### Computed lattice parameter a and density of crystals of the ReO3 type

For 7 crystals of the ReO3 type, the lattice parameter a and density were computed with SevenNet using SevenNet-l3i5. The values are collected in the table below. Only the mean atomic mass is independent of the calculations. It is obtained from the formula of each crystal.

| crystal | mean atomic mass (u) | a (Å) | density (g/cm³) |
|---|---|---|---|
| Cu3As | 66.4 | 4.53 | 4.74 |
| Cu3N | 51.2 | 3.81 | 6.13 |
| TiF3 | 26.2 | 3.95 | 2.83 |
| InH3 | 29.5 | 3.82 | 3.50 |
| WSe3 | 105.2 | 4.96 | 5.71 |
| Cu3P | 55.4 | 4.36 | 4.45 |
| WO3 | 58.0 | 3.86 | 6.68 |

Broadly speaking, lattice parameter a and mean atomic mass move together: the crystals whose lattice parameter a is larger mostly show a higher mean atomic mass. A comparison of TiF3 with Cu3N runs the other way. With 3.95 Å against 3.81 Å, the lattice parameter a of TiF3 is larger, while its mean atomic mass, 26.2 u against 51.2 u, is lower. The largest lattice parameter a in the table, 4.96 Å, belongs to WSe3, whereas Cu3N has the smallest, 3.81 Å. Along Cu3N 3.81 Å, Cu3P 4.36 Å, Cu3As 4.53 Å, where only one element changes as one goes down its group, the lattice parameter a grows from each member to the next.